# Computed mean nearest-neighbour distance and density of states near the Fermi level for crystals that contain lead

Calculations with LDA, run in VASP, supply the mean nearest-neighbour distance and density of states near the Fermi level of the 10 crystals that contain lead in the table. We derive the mean atomic mass from the formula rather than from the calculations.

```json
[
  {"crystal": "GePb3", "structure": "P2/m", "mean atomic mass (u)": 173.56, "mean nearest-neighbour distance (Å)": 2.96, "DOS within 0.2 eV of the Fermi level (states/eV per atom)": 0.541},
  {"crystal": "ZrTiPb2", "structure": "Pmma", "mean atomic mass (u)": 138.37, "mean nearest-neighbour distance (Å)": 2.92, "DOS within 0.2 eV of the Fermi level (states/eV per atom)": 0.536},
  {"crystal": "SnPbBi2", "structure": "R3m", "mean atomic mass (u)": 185.97, "mean nearest-neighbour distance (Å)": 3.13, "DOS within 0.2 eV of the Fermi level (states/eV per atom)": 0.535},
  {"crystal": "ZrRuPb2O6", "structure": "P4/mmm", "mean atomic mass (u)": 70.27, "mean nearest-neighbour distance (Å)": 2.14, "DOS within 0.2 eV of the Fermi level (states/eV per atom)": 0.491},
  {"crystal": "GeSnPb2C2", "structure": "P3m1", "mean atomic mass (u)": 104.96, "mean nearest-neighbour distance (Å)": 2.30, "DOS within 0.2 eV of the Fermi level (states/eV per atom)": 0.410},
  {"crystal": "CdPtPb", "structure": "Imma", "mean atomic mass (u)": 171.56, "mean nearest-neighbour distance (Å)": 2.79, "DOS within 0.2 eV of the Fermi level (states/eV per atom)": 0.377},
  {"crystal": "HfTaPb2O6", "structure": "P4/mmm", "mean atomic mass (u)": 86.98, "mean nearest-neighbour distance (Å)": 2.17, "DOS within 0.2 eV of the Fermi level (states/eV per atom)": 0.351},
  {"crystal": "ZrNbPb2O6", "structure": "P4/mmm", "mean atomic mass (u)": 69.45, "mean nearest-neighbour distance (Å)": 2.18, "DOS within 0.2 eV of the Fermi level (states/eV per atom)": 0.348},
  {"crystal": "TiNbPb2O6", "structure": "P4/mmm", "mean atomic mass (u)": 65.12, "mean nearest-neighbour distance (Å)": 2.11, "DOS within 0.2 eV of the Fermi level (states/eV per atom)": 0.229},
  {"crystal": "ZnPbSeS", "structure": "P4/mmm", "mean atomic mass (u)": 95.90, "mean nearest-neighbour distance (Å)": 2.77, "DOS within 0.2 eV of the Fermi level (states/eV per atom)": 0.223}
]
```

- A larger mean nearest-neighbour distance usually goes with a higher mean atomic mass, although the trend is not strict.
- One exception involves ZrTiPb2 and CdPtPb. Although ZrTiPb2 has the larger mean nearest-neighbour distance, with 2.92 Å against 2.79 Å, its mean atomic mass of 138.37 u is lower than that of CdPtPb, 171.56 u.
- The mean nearest-neighbour distance hardly separates CdPtPb from ZnPbSeS, at 2.79 Å and 2.77 Å, while the mean atomic mass does, at 171.56 u and 95.90 u.